This table holds minimum direct gap, ionisation energy and electron affinity of 6 films with (10-10) faces. Each value is a PBE+D3 result from SIESTA.

| crystal | crystal structure | film | minimum direct gap (eV) | ionisation energy (eV) | electron affinity (eV) |
|---|---|---|---|---|---|
| CuI(10-10) | wurtzite | 3.7 Å | 2.28 | 4.5 | 2.2 |
| ZnTe(10-10) | – | 11 Å, Te at the surface | 1.91 | 5.1 | 3.2 |
| Zn3Te2Se(10-10) | – | 11 Å, Se at the surface | 1.79 | 5.4 | 3.6 |
| Zn3Te2S(10-10) | – | 11 Å, S at the surface | 1.63 | 5.3 | 3.7 |
| ZnO(10-10) | wurtzite | 11.2 Å | 1.11 | 5.9 | 4.8 |
| InN(10-10) | wurtzite | 6.1 Å | 0.78 | 5.2 | 4.4 |

Crystals with a larger electron affinity mostly have a smaller minimum direct gap. ZnO(10-10) and InN(10-10) go against this. ZnO(10-10) has the larger electron affinity (4.8 eV against 4.4 eV), yet its minimum direct gap is larger: 1.11 eV against 0.78 eV. CuI(10-10) has the largest minimum direct gap in the table, 2.28 eV. InN(10-10) has the smallest, 0.78 eV.